This table gives calculated values, not measured ones: the defect formation energy and gap between filled and empty levels of 9 point defects in crystals that contain sulfur, obtained with LDA in GPAW 26.7.0.

| crystal | crystal structure | defect | defect formation energy (eV) | gap between filled and empty levels (eV) |
|---|---|---|---|---|
| MgCdS2 | P3m1 | S vacancy (next to 1 Cd and 3 Mg), cell of 35 atoms | 3.7 | 1.94 |
| W2MoS6 | – | Mo-on-W antisite (site 1 of 2), sheet, cell of 27 atoms | -0.2 | 1.86 |
| Mg2Zn3CdS6 | P3m1 | Mg-on-Zn antisite (site 1 of 3), cell of 36 atoms | -1.3 | 1.76 |
| TiSnS4 | I-4 | Ti-on-Sn antisite, cell of 30 atoms | -2.3 | 1.06 |
| Hg2SeS | P-4m2 | Hg-on-Se antisite, cell of 32 atoms | 1.7 | 0.03 |
| Sn6Te2SeS3 | C2/m | Se-on-S antisite (site 2 of 2), cell of 24 atoms | 0.2 | 0.00 |
| Lu2CdS4 | spinel | Lu vacancy, cell of 27 atoms | 9.4 | 0.00 |
| Ge2SeS | R3m | H interstitial, cell of 29 atoms | 1.1 | 0.00 |
| GeSnSeS3 | C2/m | Cu interstitial, cell of 25 atoms | -0.6 | 0.00 |

Across these crystals, knowing the gap between filled and empty levels tells little about the defect formation energy.

The report treats the defects as neutral and takes the pure elements as the source and sink of exchanged atoms.